For 8 crystals of space group I4_1md, the Debye temperature and elastic constant C12 were calculated with PET-OMat-S using UPET, and the results are collected in the following table.

| crystal | elastic Debye temperature (K) | C12 (GPa) |
|---|---|---|
| YRhAs | 236.2 | 90.7 |
| TiMoC | 403.2 | 134.8 |
| NbAs | 421.9 | 153.2 |
| ScTaO4 | 535.8 | 19.4 |
| NbP | 536.3 | 150.9 |
| NbVO4 | 580.6 | 28.5 |
| NbN | 746.1 | 176.2 |
| TiNbCN | 755.4 | 133.7 |

At one end of the range lies TiNbCN, with a Debye temperature of 755.4 K. At the other lies YRhAs, with 236.2 K. Comparing Debye temperature with elastic constant C12 across the table reveals no clear pattern. Close in Debye temperature (535.8 K and 536.3 K), the crystals ScTaO4 and NbP are far apart in elastic constant C12, at 19.4 GPa and 150.9 GPa. Averaged over the 5 crystals that contain niobium, the Debye temperature is 608.1 K. For the remaining crystals the mean is 391.7 K.